## Surface energy and band gap of films that contain lithium

For 6 films that contain lithium, the table reports surface energy and band gap as obtained from calculations with PBE. These calculations were carried out in FLEUR.

```
crystal       crystal structure    film  surface energy (J/m²)  band gap (eV)
LiI(110)              rock salt   8.5 Å                    0.1            3.8
Li2AgSb(100)               Cmcm  12.1 Å                    0.4            0.4
Li3As(11-20)             P6/mmm   6.8 Å                    0.6            0.7
LiCdAg2(110)            Heusler   4.7 Å                    0.6            0.0
Li2Ag5(100)                C2/m  14.6 Å                    0.7            0.0
LiGa2Ru(110)            Heusler  10.7 Å                    1.0            0.0
```

In most cases, a higher surface energy goes with a smaller band gap. Li3As(11-20) runs against this tendency when compared with Li2AgSb(100). Its surface energy is higher, with 0.6 J/m² as opposed to 0.4 J/m². Its band gap, however, is larger, with 0.7 eV as opposed to 0.4 eV. Crystals that contain silver number 3 in this table. Their mean band gap is 0.1 eV, compared with 1.5 eV for the others.